Given: the maximum atomic spin moments of 11 crystals of three elements, as calculated with LDA in CP2K. The geometries come from an earlier relaxation with another method, PBEsol. The mean atomic mass is not a calculated result. It follows from the formula.

| crystal | max. spin moment of an atom (μB) | mean atomic mass (u) |
|---|---|---|
| GaMo4Se8 (F-43m) | 0.0 | 83.48 |
| Mn2TeSe (R-3m) | 4.3 | 79.11 |
| ZrVSe4 (Pc) | 1.5 | 76.34 |
| Cr2CuSe4 (spinel) | 3.1 | 69.06 |
| MnCrAs2 (Pmc2_1) | 2.2 | 64.19 |
| ZnFeCo2 (Heusler) | 2.7 | 59.77 |
| Mg2MnSe3 (Immm) | 4.6 | 56.74 |
| MnInO3 (P6_3/mmc) | 3.8 | 43.55 |
| Al4CoNi3 (Im-3m) | 0.0 | 42.87 |
| Cr2FeO4 (Imma) | 0.0 | 31.98 |
| MnCO3 (R-3c) | 4.8 | 22.99 |

In this table, mean atomic mass and maximum atomic spin moment show no clear relation. Compare MnInO3 (mean atomic mass 43.55 u, maximum atomic spin moment 3.8 μB) with Al4CoNi3 (mean atomic mass 42.87 u, maximum atomic spin moment 0.0 μB): close in mean atomic mass, clearly apart in maximum atomic spin moment.